# Reading a table of effective hole mass, band gap and effective electron mass for crystals that contain iodine

Here we look at 9 crystals that contain iodine. For each one, the effective hole mass, band gap and effective electron mass were computed with LDA (VWN), using FLEUR, and the results are collected in the table. Before these calculations, the crystal structures had been relaxed with a different method, PBE+D3(BJ).

| crystal | hole mass (mₑ) | band gap (eV) | electron mass (mₑ) |
|---|---|---|---|
| PI3 (R-3) | 1.4 | 1.855 | 0.6 |
| Be2PI (P3m1) | 0.5 | 1.423 | 0.5 |
| AuI (P4_2/ncm) | 0.5 | 1.190 | 0.5 |
| MgI2 (CdI2 type) | 0.6 | 3.331 | 0.5 |
| AsI3 (R-3) | 1.0 | 1.901 | 0.4 |
| AsPI6 (R3) | 1.0 | 1.796 | 0.4 |
| Be2AsI (P3m1) | 0.4 | 1.171 | 0.4 |
| ZrIN (Pmmn) | 0.4 | 1.132 | 0.4 |
| ZnHgI4 (P-4m2) | 0.5 | 1.342 | 0.2 |

The largest band gap belongs to MgI2 (3.331 eV), the smallest to ZrIN (1.132 eV). Sort the rows by band gap and the effective hole mass mostly climbs along with it, so a larger band gap usually means a larger effective hole mass. MgI2 and PI3 run against this tendency. MgI2 has the larger band gap of the two (3.331 eV and 1.855 eV), while its effective hole mass is smaller (0.6 mₑ and 1.4 mₑ).